Worked example: gap between filled and empty levels and substitution energy of germanium-doped crystals that contain silicon

Consider 17 germanium-doped crystals that contain silicon. For each of them, gap between filled and empty levels and substitution energy were calculated with PBEsol, using GPAW, and the results are collected in the table.

| crystal | crystal structure | defect | gap between filled and empty levels (eV) | substitution energy (eV) |
|---|---|---|---|---|
| Zr3Si3N8 | R3 | Ge-doped, cell of 28 atoms | 0.000 | 6.36 |
| ZrHfSi2O8 | I-4m2 | Ge-doped, cell of 48 atoms | 4.702 | 3.64 |
| Si3N4 | I-43d | Ge-doped, cell of 28 atoms | 3.687 | 2.33 |
| MgSiAs2 | I-42d | Ge-doped, cell of 32 atoms | 0.105 | 1.46 |
| Si4SnC5 | P3m1 | Ge-doped, cell of 40 atoms | 0.953 | 1.16 |
| Si3SnC4 | P3m1 | Ge-doped, cell of 32 atoms | 1.024 | 1.12 |
| CoSi | P2_13 | Ge-doped, cell of 32 atoms | 0.000 | 0.97 |
| SiSnC2 | P3m1 | Ge-doped, cell of 36 atoms | 0.719 | 0.86 |
| HfPdSi | Pnma | Ge-doped, cell of 24 atoms | 0.000 | 0.36 |
| Cu2HgSiSe4 | I-4 | Ge-doped, cell of 32 atoms | 0.000 | 0.32 |
| ZnSiAsP | Cc | Ge-doped, cell of 32 atoms | 1.039 | 0.30 |
| ZnSiAs2 | I-42d | Ge-doped, cell of 32 atoms | 0.892 | 0.17 |
| SrSi2 | P4_332 | Ge-doped, cell of 24 atoms | 0.000 | −0.06 |
| SiSn | zinc blende | Ge-doped, cell of 32 atoms | 0.321 | −0.07 |
| Si3Sn | R3m | Ge-doped, cell of 28 atoms | 0.083 | −0.12 |
| Ba3SrSi8 | R32 | Ge-doped, cell of 24 atoms | 0.000 | −0.13 |
| Mg2SiSnN4 | I-4 | Ge-doped, cell of 32 atoms | 2.319 | −0.86 |

Plotted against each other, substitution energy and gap between filled and empty levels would show no clear trend in this table. Among the crystals, 3 contain nitrogen. Their mean gap between filled and empty levels is 2.002 eV, while that of the others is 0.703 eV.

We treat the defects as neutral and take their energies for exchange of atoms with the pure elements.